Crystals of three elements: effective electron mass and elastic constant C12

We calculated the effective electron mass and elastic constant C12 of 12 crystals of three elements with r2SCAN, using the unnamed plane-wave code, and list them in the table.

| crystal | structure | electron mass (mₑ) | C12 (GPa) |
|---|---|---|---|
| Si4GeC5 | P3m1 | 0.359 | 101.1 |
| TaAgO3 | cubic perovskite | 0.360 | 108.1 |
| SrTiO3 | R3m | 0.706 | 100.9 |
| KTaO3 | cubic perovskite | 0.419 | 82.8 |
| BaTiO3 | R3m | 1.288 | 72.5 |
| ScIn3C3 | P6_3/mmc | 0.106 | 114.7 |
| CdSbO3 | R3 | 1.045 | 172.1 |
| BaSiO3 | cubic perovskite | 0.254 | 162.7 |
| Si4SnC5 | P3m1 | 0.360 | 95.0 |
| LuIn3C3 | P6_3/mmc | 0.077 | 96.8 |
| Sc2AlN3 | I4/mmm | 0.261 | 56.7 |
| Sc2InN3 | I4/mmm | 0.339 | 77.2 |

At 172.1 GPa, the elastic constant C12 of CdSbO3 is the highest in the table. At the other end stands Sc2AlN3, whose elastic constant C12 of 56.7 GPa is the lowest. Knowing the effective electron mass of one of these crystals tells us little about its elastic constant C12.